**Calculated maximum atomic spin moment, density, band gap and mean nearest-neighbour distance of crystals that contain oxygen**

All values in the table are calculated. They cover the maximum atomic spin moment, density, band gap and mean nearest-neighbour distance of 6 crystals that contain oxygen and come from BEEF-vdW runs in VASP.

| crystal | max. spin moment of an atom (μB) | density (g/cm³) | band gap (eV) | mean nearest-neighbour distance (Å) |
|---|---|---|---|---|
| Ni4WMo3O16 (C2) | 1.552 | 6.08 | 0.7 | 1.8831 |
| VO2 (P4_2/mnm) | 1.074 | 4.56 | 0.0 | 1.9311 |
| V2O3 (R-3c) | 1.896 | 4.83 | 0.0 | 1.9814 |
| SrNi2O3 (Cmmm) | 0.359 | 5.17 | 0.0 | 2.0190 |
| SrRuO3 (I4/mcm) | 1.411 | 6.21 | 0.0 | 2.1281 |
| TiNiO3 (R-3) | 1.545 | 4.94 | 1.1 | 1.9194 |

The largest mean nearest-neighbour distance belongs to SrRuO3 (2.1281 Å), the smallest mean nearest-neighbour distance to Ni4WMo3O16 (1.8831 Å). On the whole, the band gap is smaller where the mean nearest-neighbour distance is larger. The tendency does not hold for TiNiO3 against Ni4WMo3O16: the mean nearest-neighbour distance is larger for TiNiO3 (1.9194 Å against 1.8831 Å), whereas its band gap is larger (1.1 eV against 0.7 eV).